## Computed lattice parameter a and formation energy for a set of crystals of space group P3m1 that contain sulfur

Using VASP at the PBE+D3(BJ) level, we have calculated the lattice parameter a and formation energy of 16 crystals of space group P3m1 that contain sulfur. The results are collected in the table below. The mean atomic mass requires no calculation, as it is fixed by the chemical formula.

```
crystal     a (Å)  mean atomic mass (u)  formation energy (eV/atom)
TiNbMo2S8   3.221                 49.10                      -1.095
Ti2ReMoS8   3.236                 52.86                      -0.977
Ge2Sn2SeS7  3.562                 57.17                      -0.375
Nb2ReWS8    3.242                 67.70                      -0.912
ZrNbTeS3    3.429                 67.98                      -1.104
WMo2SeS5    3.174                 68.33                      -0.928
MgHgS2      4.093                 72.25                      -0.835
Re2Mo2SeS7  3.142                 72.31                      -0.657
Zr2W2Se3S5  3.387                 78.95                      -1.016
HfVSe3S     3.523                 83.07                      -1.055
NbW3Se4S4   3.244                 90.71                      -0.793
Re2Mo2Se7S  3.232                 95.76                      -0.421
In4TeSe2S   4.076                 97.11                      -0.431
Pt4Se5S3    3.700                105.95                      -0.401
Ta4Se7S     3.410                109.05                      -0.851
Re4TeSe5S2  3.204                110.95                      -0.130
```

Values of the lattice parameter a range from 3.142 Å for Re2Mo2SeS7 to 4.093 Å for MgHgS2. Within this set, the lattice parameter a shows no evident dependence on the mean atomic mass. It should be borne in mind that such calculations cannot show whether every crystal considered here can be made, and some are purely hypothetical.